In the following table, 9 single layers are compared by their band gap and ionisation energy, as calculated with r2SCAN in GPAW 26.7.0. The calculations start from structures previously relaxed with PBEsol.

| crystal | band gap (eV) | ionisation energy (eV) |
|---|---|---|
| MgAl2Se4 | 1.97 | 5.176 |
| CdS | 1.20 | 5.413 |
| HfTiSe2S2 | 0.19 | 5.650 |
| InSe | 2.12 | 5.664 |
| NbReMo2S8 | 1.69 | 6.070 |
| Bi2Se3 | 1.21 | 6.154 |
| Ga3Se2S | 2.72 | 6.254 |
| HfMoS4 | 0.00 | 6.374 |
| Hf2TiS6 | 0.82 | 6.405 |

Within this set, the ionisation energy does not follow the band gap in any recognizable way. At 6.405 eV, Hf2TiS6 has the highest ionisation energy in the table, and MgAl2Se4, at 5.176 eV, has the lowest.